## Formation energy, lattice parameter a and band gap in a set of crystals of space group I4/mcm

The table covers 8 crystals of space group I4/mcm. Its columns give the formation energy, lattice parameter a and band gap, computed with PBE+D3(BJ) in CP2K.

```
crystal  formation energy (eV/atom)   a (Å)  band gap (eV)
RbPb2I5                       −1.21  9.0054            1.9
KAlTe2                        −0.81  8.4853            1.6
KInTe2                        −0.73  8.5535            0.9
Ca5Ge3H                       −0.69  7.7133            0.0
Ba5Ge3H                       −0.59  8.5518            0.0
Mg5Ge3H                       −0.18  6.9349            0.0
Cd5Ge3H                        0.23  7.0939            0.0
Sr5Ge3H                       −0.61  8.1576            0.0
```

Compare the formation energy with the lattice parameter a. In most cases the crystal whose formation energy is higher has the smaller lattice parameter a. Ba5Ge3H is an exception. Its formation energy is higher than that of Ca5Ge3H (−0.59 eV/atom against −0.69 eV/atom). Yet its lattice parameter a is larger: 8.5518 Å against 7.7133 Å.

The mean lattice parameter a is 7.6903 Å for the 5 crystals that contain germanium, and 8.6814 Å for the rest. Look at this series, where one element moves down a group: Mg5Ge3H 6.9349 Å, Ca5Ge3H 7.7133 Å, Sr5Ge3H 8.1576 Å, Ba5Ge3H 8.5518 Å. The lattice parameter a rises at every step.